**How films that contain sulfur compare: band gap, electron affinity and ionisation energy**

We calculated the band gap, electron affinity and ionisation energy of 12 films that contain sulfur. The method was HSE06@PBE, and the program was GPAW 26.7.0. The results fill the table below. The structures themselves were not relaxed here. That was done before, with PBEsol.

| crystal | crystal structure | film | band gap (eV) | electron affinity (eV) | ionisation energy (eV) |
|---|---|---|---|---|---|
| Sn2TeS(010) | Cm | 8.5 Å | 1.09 | 3.61 | 4.70 |
| Pb6SeS5(100) | C2/m | 12.6 Å | 1.44 | 3.36 | 4.80 |
| KBiS2(11-20) | R-3m | 8.2 Å | 2.71 | 2.16 | 4.87 |
| AgBiS2(11-20) | R-3m | 8.0 Å | 1.46 | 3.70 | 5.16 |
| SnS(010) | Pnma | 4.0 Å | 1.82 | 3.73 | 5.55 |
| Ba3Pb2S5(110) | – | 11 Å, Pb at the surface | 1.29 | 4.43 | 5.72 |
| Ag3PS4(100) | Pmn2_1 | 11.3 Å | 2.93 | 3.43 | 6.36 |
| Cd2SeS(11-20) | P3m1 | 6.3 Å | 2.74 | 3.79 | 6.53 |
| ZnCdSeS(11-20) | P3m1 | 6.0 Å | 3.00 | 3.55 | 6.55 |
| HfSnS4(110) | Imma | 5.1 Å | 2.12 | 4.49 | 6.62 |
| BaZrS3(001) | Pnma | 6.9 Å | 2.81 | 3.82 | 6.63 |
| MgZn3S4(11-20) | P3m1 | 5.7 Å | 4.05 | 2.96 | 7.01 |

Sort the crystals by band gap, and the ionisation energy mostly climbs along with it. The tendency does not hold for KBiS2(11-20) and Ba3Pb2S5(110). With 2.71 eV against 1.29 eV, KBiS2(11-20) has the larger band gap, but with 4.87 eV against 5.72 eV, its ionisation energy is lower. Likewise, compare Ag3PS4(100) with HfSnS4(110). The band gap is 2.93 eV for Ag3PS4(100) and 2.12 eV for HfSnS4(110). The ionisation energy is 6.36 eV for Ag3PS4(100) and 6.62 eV for HfSnS4(110). Here the crystal with the larger band gap has the ionisation energy that is lower. Split the table in two. The 3 crystals that contain tin average 1.68 eV in band gap, the rest 2.49 eV. Similar band gap does not mean similar ionisation energy. KBiS2(11-20) and Cd2SeS(11-20) show this, with a band gap of 2.71 eV and 2.74 eV but an ionisation energy of 4.87 eV and 6.53 eV. At the top for band gap stands MgZn3S4(11-20), with 4.05 eV. At the bottom stands Sn2TeS(010), with 1.09 eV.